# Calculated maximum zone-centre phonon frequency without LO shift, phonon-limited resistivity at 300 K, product of resistivity and mean free path and volume per atom of crystals of two elements

For 13 crystals of two elements, the maximum zone-centre phonon frequency without LO shift, phonon-limited resistivity at 300 K, product of resistivity and mean free path and volume per atom were calculated with r2SCAN, using the unnamed plane-wave code, and are collected in the table that follows.

| crystal | max. phonon at Γ, no LO shift (cm⁻¹) | resistivity from phonons at 300 K (μΩ cm) | resistivity × mean free path (×10⁻¹⁶ Ω m²) | volume per atom (Å³) |
|---|---|---|---|---|
| NiH (rock salt) | 542.7 | 4.99 | 6.95 | 6.2 |
| CuO (P4_2/mmc) | 536.7 | 35.91 | 12.09 | 10.7 |
| In2Pd (antifluorite) | 150.1 | 5.94 | 9.21 | 21.8 |
| AgW3 (Cu3Au type) | 214.0 | 12.77 | 8.71 | 15.9 |
| HfC (rock salt) | 419.6 | 13.10 | 28.03 | 12.5 |
| MgZr3 (I4/mmm) | 267.6 | 67.34 | 29.75 | 22.5 |
| WMo2 (P-3m1) | 241.8 | 5.54 | 7.36 | 15.7 |
| PdPt (P4/mmm) | 207.8 | 9.60 | 4.34 | 15.0 |
| PtRu2 (Immm) | 208.4 | 9.67 | 6.11 | 14.1 |
| OsO2 (rutile) | 726.7 | 19.01 | 16.80 | 10.6 |
| LuPt3 (Cu3Au type) | 166.2 | 15.31 | 10.06 | 16.6 |
| HfN (rock salt) | 492.9 | 15.75 | 6.58 | 11.6 |
| PdTe (NiAs type) | 165.7 | 27.48 | 10.45 | 21.8 |

On the whole, crystals with a higher phonon-limited resistivity at 300 K also have a larger product of resistivity and mean free path. The tendency does not hold in every case. Compare HfN and In2Pd: the former has the higher phonon-limited resistivity at 300 K (15.75 μΩ cm against 5.94 μΩ cm), but its product of resistivity and mean free path is smaller (6.58 ×10⁻¹⁶ Ω m² against 9.21 ×10⁻¹⁶ Ω m²). A second exception is found in PdPt and NiH: PdPt has the higher phonon-limited resistivity at 300 K (9.60 μΩ cm against 4.99 μΩ cm), yet its product of resistivity and mean free path of 4.34 ×10⁻¹⁶ Ω m² is smaller than that of NiH, which is 6.95 ×10⁻¹⁶ Ω m². Among these crystals, MgZr3 has the largest product of resistivity and mean free path and PdPt the smallest.